### Computed densities of states near the Fermi level of crystals of two elements

Listed below are the densities of states near the Fermi level of 11 crystals of two elements. The values were calculated with CP2K at the PBE level. The crystal structures had been relaxed beforehand with PBEsol. The values of the mean atomic mass are derived from the composition alone and are not results of the calculations.

\begin{tabular}{lrr}
\hline
crystal & mean atomic mass (u) & DOS within 0.2 eV of the Fermi level (states/eV per atom) \\
\hline
AlAg (C2/m) & 67 & 0.23 \\
Re2N (P6\_3/mmc) & 129 & 0.36 \\
TaGe2 (P6\_222) & 109 & 0.38 \\
Hf3Al5 (Pmmm) & 84 & 0.46 \\
MnAg3 (Pmm2) & 95 & 0.48 \\
CuSe2 (Pnnm) & 74 & 0.48 \\
Ni2Cu5 (C2/m) & 62 & 0.51 \\
Ni4W (I4/m) & 84 & 0.91 \\
WAs (wurtzite) & 129 & 0.96 \\
YNi5 (P6/mmm) & 64 & 0.97 \\
Zr2Cu (C2/m) & 82 & 0.97 \\
\hline
\end{tabular}

No clear relation between density of states near the Fermi level and mean atomic mass is apparent in this set. Averaged over the 3 crystals that contain nickel, the density of states near the Fermi level amounts to 0.80 states/eV per atom. The average over the rest of the table is 0.54 states/eV per atom. Similar densities of states near the Fermi level are obtained for WAs and Zr2Cu (0.96 states/eV per atom against 0.97 states/eV per atom), whereas their mean atomic masses are clearly distinct (129 u against 82 u).